Given below: lattice parameter b and maximum zone-centre phonon frequency without LO shift of 6 crystals of space group Pm. All values were calculated with optB88-vdW, using CP2K 2026.2.

```
crystal      b (Å)  max. phonon at Γ, no LO shift (cm⁻¹)
NbGaSe2S2   3.5876                                 357.7
HfPtSe2S2   3.6835                                 321.1
HfSn3SeS7   3.7262                                 330.3
Ge3SnSe2S2  3.9116                                 284.4
Pb4TeSeS2   4.4241                                 207.9
AlGaIn2Sb4  4.5376                                 289.2
```

The maximum zone-centre phonon frequency without LO shift is highest for NbGaSe2S2 (357.7 cm⁻¹) and lowest for Pb4TeSeS2 (207.9 cm⁻¹). Lattice parameter b and maximum zone-centre phonon frequency without LO shift mostly run opposite: a larger lattice parameter b usually means a lower maximum zone-centre phonon frequency without LO shift. Counterexample: HfSn3SeS7 and HfPtSe2S2. Lattice parameter b: 3.7262 Å and 3.6835 Å. Maximum zone-centre phonon frequency without LO shift: 330.3 cm⁻¹ and 321.1 cm⁻¹. So HfSn3SeS7 has the larger lattice parameter b and yet the higher maximum zone-centre phonon frequency without LO shift.